For 14 crystals of space group Pmmm that contain platinum, the table gives the density of states near the Fermi level, degree of spin polarisation near the Fermi level and maximum atomic spin moment as calculated with LAK. The calculations were run in VASP 6.6.1. The calculations start from structures that were relaxed earlier with PBEsol. Unlike the other columns, the mean atomic mass needs no calculation, since it is fixed by the formula alone.

| crystal | mean atomic mass (u) | DOS within 0.2 eV of the Fermi level (states/eV per atom) | degree of spin polarisation (%) | max. spin moment of an atom (μB) |
|---|---|---|---|---|
| Fe2CoNi4Pt | 75.1 | 0.325 | 25 | 3.212 |
| Fe2NiPt | 91.4 | 0.546 | 55 | 3.101 |
| MnCo2Pt | 92.0 | 0.898 | 64 | 3.362 |
| FeCoNiPt | 92.1 | 0.416 | 37 | 3.209 |
| Co2NiPt | 92.9 | 0.664 | 63 | 2.080 |
| AlFePtRh | 95.2 | 0.572 | 69 | 3.395 |
| MnFe3Pd2Pt2 | 103.2 | 0.640 | 52 | 3.777 |
| CoNiPtRu | 103.4 | 0.355 | 14 | 2.218 |
| MnNiPdPt | 103.8 | 0.441 | 26 | 3.926 |
| CoNiPdPt | 104.8 | 0.812 | 72 | 2.299 |
| Co2PdPt | 104.8 | 0.703 | 62 | 2.198 |
| Fe2CoNi2Pt3 | 109.2 | 0.336 | 22 | 3.367 |
| Fe2Ni2PdPt3 | 115.1 | 0.516 | 52 | 3.481 |
| Mn2FePt3 | 125.2 | 0.396 | 36 | 3.975 |

At 72 %, the degree of spin polarisation near the Fermi level of CoNiPdPt is the highest in this set, while CoNiPtRu has the lowest degree of spin polarisation near the Fermi level, 14 %. Across most of the table, the crystals with a higher degree of spin polarisation near the Fermi level are also the ones with a higher density of states near the Fermi level. One exception is AlFePtRh compared with Co2PdPt: its degree of spin polarisation near the Fermi level is higher, 69 % against 62 %, but its density of states near the Fermi level of 0.572 states/eV per atom is lower than the 0.703 states/eV per atom of Co2PdPt. For MnCo2Pt the degree of spin polarisation near the Fermi level is 64 %, and for Co2NiPt it is 63 %, which is almost the same. The density of states near the Fermi level, on the other hand, is 0.898 states/eV per atom for MnCo2Pt and 0.664 states/eV per atom for Co2NiPt.